### Table: ionisation energy, electron affinity and band gap, films that contain aluminium

Calculated ionisation energy, electron affinity and band gap for 10 films that contain aluminium (PBE, PySCF). Geometries: taken from a prior relaxation with PBEsol.

```
crystal            crystal structure    film  ionisation energy (eV)  electron affinity (eV)  band gap (eV)
ScAlAsP(100)                  Pmn2_1   6.1 Å                     4.8                    3.96           0.89
Al2CO(11-20)                   P-6m2   5.2 Å                     4.8                    2.77           1.99
AlP(110)                 zinc blende  15.5 Å                     5.8                    4.53           1.22
AlIn2Sb2P(010)                  Imm2   8.8 Å                     4.5                    4.09           0.39
AlInSbP(11-20)                   R3m   8.4 Å                     4.9                    3.99           0.90
InAlN2(010)                   Pmc2_1   5.8 Å                     5.2                    3.95           1.28
AlN(10-10)                  wurtzite  10.8 Å                     5.6                    2.84           2.77
AlInP2(11-20)                    R3m   6.0 Å                     5.6                    4.96           0.60
AlInAs2(11-20)                   R3m   8.3 Å                     5.1                    3.85           1.21
AlIn2Sb2As(11-20)               P3m1   4.4 Å                     4.9                    3.55           1.40
```

On the whole, crystals with a larger electron affinity have a smaller band gap, though not without exception. Compare AlP(110) with ScAlAsP(100): AlP(110) has the larger electron affinity (4.53 eV against 3.96 eV) but the larger band gap (1.22 eV against 0.89 eV).